# The density of states near the Fermi level and net spin moment per atom of crystals of three elements

Using VASP 6.6.1 and optB88-vdW, I worked out the density of states near the Fermi level and net spin moment per atom of 16 crystals of three elements. The results are gathered in the table. The atomic positions and cells had been relaxed with PBE before I ran these calculations.

```
crystal                   DOS within 0.2 eV of the Fermi level (states/eV per atom)  net moment per atom (μB)
CoNi2Ru (F-43m)                                                               1.583                     0.934
FeCoNi2 (F-43m)                                                               1.173                     1.365
FeNi6Pt (P4/mmm)                                                              1.288                     0.829
VSnH3 (Cmcm)                                                                  0.381                     0.300
Co3AgW2 (R-3m)                                                                1.598                     0.495
ZrRu2N3 (I4/mmm)                                                              0.595                     0.207
Nb2Co3Ag (R-3m)                                                               1.748                     0.692
Co2SiGe (P2_1/m)                                                              0.611                     0.107
MnAl4Ag (I4/mmm)                                                              0.424                     0.183
MnAl4Cu (I422)                                                                0.396                     0.184
CoNiCu (Fmm2)                                                                 1.287                     0.701
Fe3NiB4 (Pm)                                                                  0.594                     0.302
MnAl4Au (I422)                                                                0.429                     0.338
ZnCo4Pb (P-6m2)                                                               1.698                     0.783
VPbO3 (cubic perovskite)                                                      0.394                     0.072
VNiSi (half-Heusler)                                                          1.354                     0.309
```

- The highest density of states near the Fermi level in the table belongs to Nb2Co3Ag, at 1.748 states/eV per atom, and the lowest to VSnH3, at 0.381 states/eV per atom.
- The density of states near the Fermi level and the net spin moment per atom largely move in step: the higher the one, the larger the other, as a rule.
- Co3AgW2 and FeCoNi2 break the pattern. With 1.598 states/eV per atom, Co3AgW2 has the higher density of states near the Fermi level (against 1.173 states/eV per atom for FeCoNi2), while its net spin moment per atom of 0.495 μB is smaller than the 1.365 μB of FeCoNi2.
- The 7 crystals that contain cobalt have a mean density of states near the Fermi level of 1.385 states/eV per atom, the others one of 0.651 states/eV per atom.